**Crystals of space group Pm that contain sulfur and their calculated lattice parameter b and band gap**

All lattice parameter b and band gap values for the 9 crystals of space group Pm that contain sulfur below were calculated in GPAW at the PBE level.

| crystal | b (Å) | band gap (eV) |
|---|---|---|
| Zn3PbTeSe2S | 4.06 | 1.198 |
| Ga4Te2SeS | 4.02 | 0.813 |
| ZnCd3Se3S | 4.24 | 0.661 |
| Cd2Pb2Se3S | 4.19 | 0.501 |
| Hg2Pb2Se3S | 4.33 | 0.429 |
| Zn2Pb2Se3S | 3.93 | 0.383 |
| GaAuTeS | 3.85 | 0.000 |
| Pd2Te2SeS | 3.91 | 0.000 |
| Ga2Au2SeS3 | 3.76 | 0.000 |

The band gap varies without a consistent direction in the series Zn2Pb2Se3S 0.383 eV, Cd2Pb2Se3S 0.501 eV, Hg2Pb2Se3S 0.429 eV. The lattice parameter b and the band gap tend to rise together: where the lattice parameter b is larger, the band gap is mostly larger too. This is not without exceptions. Hg2Pb2Se3S, whose lattice parameter b of 4.33 Å is larger than that of Zn3PbTeSe2S (4.06 Å), has a band gap of 0.429 eV, which is smaller than the 1.198 eV of Zn3PbTeSe2S.